Calculations with N12-SX in VASP supplied the density and mean nearest-neighbour distance for the 9 crystals of four elements listed here. The column for mean atomic mass stands apart from the others, since it is obtained from the formula alone.

| crystal | structure | mean atomic mass (u) | density (g/cm³) | mean nearest-neighbour distance (Å) |
|---|---|---|---|---|
| Ca2MgPN | P4/mmm | 29.9 | 2.71 | 2.391 |
| Ca2MgAsN | P4/mmm | 38.7 | 3.40 | 2.417 |
| Al3AgAs2Se2 | P-4m2 | 62.1 | 4.34 | 2.462 |
| Ca2MgSbN | P4/mmm | 48.0 | 3.91 | 2.484 |
| In3AgAs2Se2 | P-4m2 | 95.0 | 5.57 | 2.636 |
| KLiZnTe2 | I-4m2 | 73.3 | 4.28 | 2.919 |
| KLiMgTe2 | I-4m2 | 65.1 | 3.54 | 2.999 |
| KLiCdTe2 | I-4m2 | 82.7 | 4.41 | 3.040 |
| KLiHgTe2 | I-4m2 | 100.4 | 5.37 | 3.046 |

The spread in mean nearest-neighbour distance is bounded by Ca2MgPN, at 2.391 Å, and KLiHgTe2, at 3.046 Å. Read row by row, the table suggests that the mean nearest-neighbour distance mostly follows the mean atomic mass upward. The trend fails for In3AgAs2Se2 against KLiMgTe2: In3AgAs2Se2 leads in mean atomic mass (95.0 u against 65.1 u), but its mean nearest-neighbour distance is smaller (2.636 Å against 2.999 Å). The mean nearest-neighbour distance increases without interruption in the series Ca2MgPN 2.391 Å, Ca2MgAsN 2.417 Å, Ca2MgSbN 2.484 Å, in which one element descends through its group.